This memo covers 6 crystals that contain lanthanum. Their Young's modulus, minimum optical phonon frequency, product of resistivity and mean free path and c-axis Drude plasma energy were calculated with VASP 6.6.1 using PBEsol, and the results are tabulated below.

| crystal | Young's modulus (GPa) | min. optical phonon at Γ (cm⁻¹) | resistivity × mean free path (×10⁻¹⁶ Ω m²) | c-axis Drude plasma energy (eV) |
|---|---|---|---|---|
| LaRu2Si2 (I4/mmm) | 197 | 124 | 15.28 | 5.7 |
| LaGa3Pt (I4mm) | 102 | 65 | 14.87 | 4.1 |
| LaRu2P2 (I4/mmm) | 189 | 101 | 13.43 | 5.7 |
| LaNi2B2C (I4/mmm) | 188 | 142 | 11.69 | 4.0 |
| LaFe2P2 (I4/mmm) | 211 | 133 | 11.29 | 4.9 |
| LaAg3B2 (P6/mmm) | 147 | 87 | 10.56 | 6.3 |

The data suggest that the minimum optical phonon frequency is generally higher for crystals with a higher Young's modulus. LaRu2Si2 and LaNi2B2C are an exception: the Young's modulus of LaRu2Si2 is higher (197 GPa against 188 GPa), but its minimum optical phonon frequency of 124 cm⁻¹ is lower than that of LaNi2B2C (142 cm⁻¹).